**Poisson's ratio, elastic constant C33 and minimum optical phonon frequency of crystals of three elements**

The table we put together listed the Poisson's ratio, elastic constant C33 and minimum optical phonon frequency of 9 crystals of three elements, all calculated with PBE in the unnamed code.

```
crystal   structure  Poisson's ratio  C33 (GPa)  min. optical phonon at Γ (cm⁻¹)
ZnIn2Se4        I-4            0.255         44                            65.29
W2MoN3       I4/mmm            0.285        585                          -101.73
Y5Si3Ge    P6_3/mcm            0.264        104                            52.37
Ge3Sn3N8        P-6            0.282        269                           -74.33
ZrCoP2       P4/nmm            0.274        266                            96.40
YAlO3           R32            0.312        225                           123.65
Sc2AlN3          R3            0.316        128                           165.05
Sn3Te2S       P-3m1            0.246         64                           -52.57
BaCa4Si3     P4/mmm            0.231         77                            63.93
```

As a tendency rather than a strict rule, the crystals with the higher elastic constants C33 also had the higher Poisson's ratios. An exception we marked was Ge3Sn3N8. Its elastic constant C33 of 269 GPa was higher than the 128 GPa of Sc2AlN3, but its Poisson's ratio of 0.282 came out lower than the 0.316 of Sc2AlN3. BaCa4Si3 and ZnIn2Se4 broke the pattern too: BaCa4Si3 had the higher elastic constant C33, 77 GPa against 44 GPa, yet its Poisson's ratio was lower, 0.231 against 0.255. Looking down the Poisson's ratio column, Sc2AlN3 came out on top with 0.316, while BaCa4Si3 was at the other end with 0.231. The 3 crystals that contain nitrogen had a mean Poisson's ratio of 0.294, compared with 0.264 for the others.

As we went through the phonon table, we read each negative frequency as an imaginary one. That pointed to a structure that was not stable in this form.